**Calculated minimum direct gaps of crystals of two elements**

For 19 crystals of two elements, the table gives the minimum direct gaps as obtained from PBE calculations carried out with Quantum ESPRESSO 7.5. Unlike the other columns, the mean atomic mass needs no calculation. It is fixed by the formula alone.

```
crystal     structure  minimum direct gap (eV)  mean atomic mass (u)
Si3C               R3                      0.8                    24
TiO2             Pbca                      2.4                    27
Al2S3              Cc                      2.8                    30
FeF2           rutile                      0.4                    31
Si11Ge          P-4m2                      0.7                    32
GeO2               Cc                      3.2                    35
SrC2           I4/mmm                      2.5                    37
Nb2O5            Cmmm                      2.3                    38
Nb2O5            C2/m                      3.0                    38
ZnCl2           I-42d                      4.1                    45
SnO2               Cc                      2.2                    50
Ca2Ge    antifluorite                      0.6                    51
Sn3N4           I-43d                      0.3                    59
SrS         rock salt                      3.0                    60
IrF3             R-3c                      1.1                    62
Ba2S3          I4_1md                      1.6                    74
SrBr2            Pnma                      4.4                    82
MgTe2            Pa-3                      1.1                    93
In3Ru        P4_2/mnm                      0.6                   111
```

No clear trend links the mean atomic mass to the minimum direct gap among the entries listed. The minimum direct gap ranges from 0.3 eV for Sn3N4 to 4.4 eV for SrBr2. Among the entries, 3 crystals contain strontium. Their minimum direct gap averages 3.3 eV, while the others average 1.7 eV. With 59 u and 60 u, Sn3N4 and SrS are close in mean atomic mass, yet their minimum direct gap is 0.3 eV and 3.0 eV respectively.